Here we look at 17 crystals that contain aluminium. Their minimum direct gap, volume per atom and effective hole mass were calculated with PBEsol, using VASP, and are given in the table. Unlike the other columns, the mean atomic mass is taken from the formula and not from the calculations.

| crystal | mean atomic mass (u) | minimum direct gap (eV) | volume per atom (Å³) | hole mass (mₑ) |
|---|---|---|---|---|
| Al2GaIn2N5 (I-4m2) | 42.34 | 0.97 | 12.5 | 0.37 |
| Al5GaSb2P4 (Cm) | 47.67 | 0.60 | 23.0 | 0.28 |
| MgAlInO4 (Imma) | 32.87 | 2.63 | 11.2 | 1.41 |
| ScAlInN3 (I4mm) | 38.13 | 0.90 | 10.9 | 0.59 |
| LiAlF4 (Cmmm) | 18.32 | 7.46 | 9.9 | 3.20 |
| Al3Ga4SbAs6 (I-4m2) | 66.51 | 0.67 | 23.7 | 0.13 |
| Al2B3N5 (R3m) | 15.64 | 3.53 | 7.7 | 1.01 |
| YAlO3 (P3m1) | 32.78 | 3.05 | 11.8 | 1.28 |
| ScAlIn2N4 (Pm) | 44.70 | 0.98 | 13.8 | 0.48 |
| Al4SbAs3 (I-42m) | 56.81 | 1.02 | 24.4 | 0.21 |
| Al3GaInP5 (R3m) | 42.04 | 1.29 | 21.3 | 0.33 |
| YSc2Al3N6 (C2) | 28.65 | 1.62 | 10.4 | 0.42 |
| YAlN2 (Pm) | 35.98 | 0.94 | 11.7 | 0.56 |
| LuYAl2O6 (Fm-3m) | 41.38 | 2.93 | 9.8 | 0.73 |
| AlGa2Sb3 (Imm2) | 88.62 | 0.45 | 28.8 | 0.07 |
| Al3Ga2In2As7 (I-4m2) | 69.61 | 0.69 | 24.3 | 0.12 |
| Al2CdTe2Se2 (C2) | 82.79 | 1.52 | 28.6 | 0.31 |

The largest volume per atom we found belongs to AlGa2Sb3, at 28.8 Å³. The smallest belongs to Al2B3N5, at 7.7 Å³. When we compare the mean atomic mass with the volume per atom, we see that a higher mean atomic mass usually comes with a larger volume per atom. LuYAl2O6 and YAlO3 depart from this pattern. The mean atomic mass is higher for LuYAl2O6 (41.38 u) than for YAlO3 (32.78 u), yet the volume per atom of LuYAl2O6, at 9.8 Å³, is smaller than the 11.8 Å³ found for YAlO3.

Whether all of these crystals can be made is not something these calculations answer, and a few exist only on paper.